### Films with (100) faces: band gap and ionisation energy

Shown below are 20 films with (100) faces with their band gap and ionisation energy. All values were calculated with PBE0@PBE using GPAW. The geometries come from an earlier relaxation with PBEsol.

| crystal | crystal structure | film | band gap (eV) | ionisation energy (eV) |
|---|---|---|---|---|
| ZrO2(100) | P4_2/nmc | 14.3 Å | 6.14 | 7.31 |
| SiGeO4(100) | P-42_1m | 6.5 Å | 5.67 | 10.26 |
| AlInO3(100) | C2/m | 18.9 Å | 4.86 | 8.19 |
| Ga2O3(100) | C2/m | 6.0 Å | 4.74 | 8.79 |
| Li3Al2GaO6(100) | C2/m | 4.3 Å | 4.66 | 6.24 |
| SrCaO4(100) | I422 | 7.3 Å | 4.65 | 5.34 |
| MgSiN2(100) | Pna2_1 | 7.9 Å | 4.20 | 6.11 |
| Zn3SeS2(100) | Imm2 | 5.8 Å | 4.07 | 7.04 |
| GaAlN2(100) | P-4m2 | 11.0 Å | 4.04 | 6.97 |
| LiSbBr2F2(100) | Pmn2_1 | 5.9 Å | 3.99 | 7.04 |
| Zr3Se2O4(100) | – | 8 Å, Se at the surface | 3.77 | 7.31 |
| MgZn2Te2Se(100) | Imm2 | 8.5 Å | 3.57 | 6.37 |
| MgZn4S5(100) | I-4 | 12.8 Å | 3.50 | 7.21 |
| SiGe(100) | I-4m2 | 3.9 Å, H-capped | 3.46 | 5.73 |
| MgGeN2(100) | Pna2_1 | 13.7 Å | 3.42 | 6.15 |
| K2S3(100) | Cmc2_1 | 14.3 Å | 3.16 | 5.80 |
| Ga5SbAs4(100) | Imm2 | 8.1 Å | 2.15 | 5.54 |
| Ga3SbAs2(100) | Imm2 | 8.3 Å | 2.14 | 5.49 |
| TeSe5(100) | C2 | 21.0 Å | 1.45 | 6.06 |
| Pb4TeSe2S(100) | C2/m | 7.1 Å | 1.39 | 5.83 |

The largest band gap in the table belongs to ZrO2(100) (6.14 eV), the smallest to Pb4TeSe2S(100) (1.39 eV). As a rule, the crystals with the higher ionisation energy are also those whose band gap is larger. One counterexample is MgGeN2(100), whose ionisation energy of 6.15 eV is higher than that of SrCaO4(100) (5.34 eV), although its band gap, 3.42 eV, is smaller than the 4.65 eV of SrCaO4(100). Likewise, the band gap of Zr3Se2O4(100) is smaller than that of Li3Al2GaO6(100) (3.77 eV and 4.66 eV), even though Zr3Se2O4(100) has a higher ionisation energy (7.31 eV and 6.24 eV). The 3 crystals that contain tellurium have a mean band gap of 2.14 eV, compared with 4.04 eV for the others. With 6.15 eV and 6.06 eV, MgGeN2(100) and TeSe5(100) are nearly matched in ionisation energy. In band gap, however, they differ clearly: 3.42 eV for MgGeN2(100) and 1.45 eV for TeSe5(100).